### Record of maximum zone-centre phonon frequency without LO shift, Poisson's ratio, minimum optical phonon frequency and static permittivity for crystals that contain bromine

This entry records the maximum zone-centre phonon frequency without LO shift, Poisson's ratio, minimum optical phonon frequency and static permittivity of 6 crystals that contain bromine. The values came from PBE+D3(BJ) calculations run in the unnamed plane-wave code.

| crystal | max. phonon at Γ, no LO shift (cm⁻¹) | Poisson's ratio | min. optical phonon at Γ (cm⁻¹) | static relative permittivity |
|---|---|---|---|---|
| CaCdBr4 (P2/m) | 224 | 0.2843 | 48.20 | 7.04 |
| Sc2I3Br3 (R3) | 270 | 0.2312 | 47.27 | 8.76 |
| Sc2Br3Cl3 (R3) | 325 | 0.2593 | 62.13 | 7.51 |
| Sc2Br3F3 (R3) | 392 | 0.3363 | 57.60 | 6.74 |
| Al2PBrCl2 (P2/m) | 539 | 0.2787 | 16.58 | 5.72 |
| Sc2H3Br3 (R32) | 1478 | 0.2097 | 101.52 | 11.31 |

- The Poisson's ratio ranged from 0.2097 for Sc2H3Br3 up to 0.3363 for Sc2Br3F3.
- A higher Poisson's ratio tended to go with a lower static permittivity in this table.
- CaCdBr4 and Al2PBrCl2 were one exception. Although CaCdBr4 had the higher Poisson's ratio (0.2843, against 0.2787 for Al2PBrCl2), its static permittivity of 7.04 was higher than the 5.72 of Al2PBrCl2.